### Outward shift of the neighbours and defect formation energy for a set of point defects in crystals that contain phosphorus

Using SevenNet with SevenNet-0, outward shift of the neighbours and defect formation energy were computed for 8 point defects in crystals that contain phosphorus, and these values make up the table below.

```
crystal,crystal structure,defect,mean outward shift of neighbours (Å),defect formation energy (eV)
Al2InAs2P,Imm2,"Al vacancy (next to 2 As and 2 P), cell of 29 atoms",-0.22,2.8
GaAlP2,R3m,"Ga vacancy, +4.5% biaxial strain in the (0001) plane, cell of 27 atoms",-0.22,3.3
CaMgHf2P4,P4/mmm,"Mg vacancy, cell of 31 atoms",-0.01,2.3
Al3Ga2As2P3,Imm2,"Ga-on-Al antisite (site 2 of 2), cell of 30 atoms",0.01,0.4
WP,WC type,"P-on-W antisite, cell of 36 atoms",0.05,0.2
Ga2SbP,P3m1,"Ga-on-P antisite, cell of 36 atoms",0.07,1.1
Al3As2P,I-4m2,"Al-on-As antisite, cell of 30 atoms",0.09,2.4
TaNbP2,Imm2,"Nb-on-P antisite (next to 2 Nb and 4 Ta), cell of 36 atoms",0.12,3.8
```

If only the 4 crystals that contain aluminium are taken, the mean outward shift of the neighbours is -0.09 Å. Without them it is 0.06 Å. Plotted against each other, defect formation energy and outward shift of the neighbours would show no clear trend in this table.